On the densities of states near the Fermi level of crystals of two elements

For 12 crystals of two elements, densities of states near the Fermi level were calculated with PBEsol+SOC in Elk and are tabulated below. Prior to these runs, each structure was relaxed with PBEsol. Only the mean atomic mass is not a calculated quantity, as it is set by the formula.

| crystal | structure | DOS within 0.2 eV of the Fermi level (states/eV per atom) | mean atomic mass (u) |
|---|---|---|---|
| HgPd | P4/mmm | 0.26 | 154 |
| LuIn3 | Cu3Au type | 0.43 | 130 |
| NaBi | P4/mmm | 0.32 | 116 |
| HfSi | Cmmm | 0.39 | 103 |
| Cu3Au | Cu3Au type | 0.30 | 97 |
| LuGa3 | Cu3Au type | 0.40 | 96 |
| MgPd3 | Cu3Au type | 0.98 | 86 |
| YP | rock salt | 0.11 | 60 |
| RuSi2 | fluorite | 0.73 | 52 |
| CoSi2 | fluorite | 0.34 | 38 |
| TiSi | Cmmm | 0.54 | 38 |
| ScP | rock salt | 0.13 | 38 |

The density of states near the Fermi level and the mean atomic mass show no clear relation in this table.